Computed mean nearest-neighbour distance, ionisation energy and electron affinity for films with (100) faces

The following table holds calculated mean nearest-neighbour distance, ionisation energy and electron affinity for 12 films with (100) faces. GPAW was used with PBEsol for all of them.

| crystal | crystal structure | film | mean nearest-neighbour distance (Å) | ionisation energy (eV) | electron affinity (eV) |
|---|---|---|---|---|---|
| BaSrF4(100) | P4/nmm | 4.2 Å | 2.4339 | 6.9 | 1.1 |
| Sr2ZrTiO6(100) | I4/m | 11.2 Å | 2.0431 | 6.2 | 3.2 |
| ZnCd2Te3(100) | I-4m2 | 6.7 Å | 2.6862 | 5.2 | 3.7 |
| LiGaS2(100) | Pmn2_1 | 9.5 Å | 2.2515 | 6.1 | 3.7 |
| Al3AsP2(100) | Imm2 | 3.9 Å | 2.3194 | 5.9 | 3.8 |
| MgCd2S3(100) | Pmn2_1 | 8.2 Å | 2.4312 | 6.2 | 4.0 |
| Te2Se(100) | C2 | 14.4 Å | 2.6559 | 4.7 | 4.2 |
| Si2GeC(100) | Pmn2_1 | 8.1 Å | 1.9987 | 4.9 | 4.7 |
| SiC(100) | Ama2 | 8.6 Å | 1.7262 | 5.0 | 5.0 |
| TaPO5(100) | P4/nmm | 16.2 Å | 1.6305 | 7.7 | 5.0 |
| SiGeO4(100) | P-42_1m | 4.3 Å | 1.7517 | 8.7 | 5.6 |
| GeO2(100) | rutile | 13.3 Å | 1.8718 | 8.3 | 6.5 |

GeO2(100) has the largest electron affinity, with 6.5 eV. BaSrF4(100) has the smallest, with 1.1 eV. The mean nearest-neighbour distance and the electron affinity tend to move in opposite directions. There may be exceptions. Not every pair follows the trend. For Te2Se(100), the mean nearest-neighbour distance is 2.6559 Å and the electron affinity is 4.2 eV. For Sr2ZrTiO6(100), they are 2.0431 Å and 3.2 eV. So Te2Se(100) has the larger mean nearest-neighbour distance but the larger electron affinity. GeO2(100) and TaPO5(100) also depart from the tendency: GeO2(100) has the larger mean nearest-neighbour distance (1.8718 Å against 1.6305 Å), yet its electron affinity is larger (6.5 eV against 5.0 eV). 3 crystals in the table contain germanium. Their mean electron affinity is 5.6 eV. The mean for the others is 3.7 eV.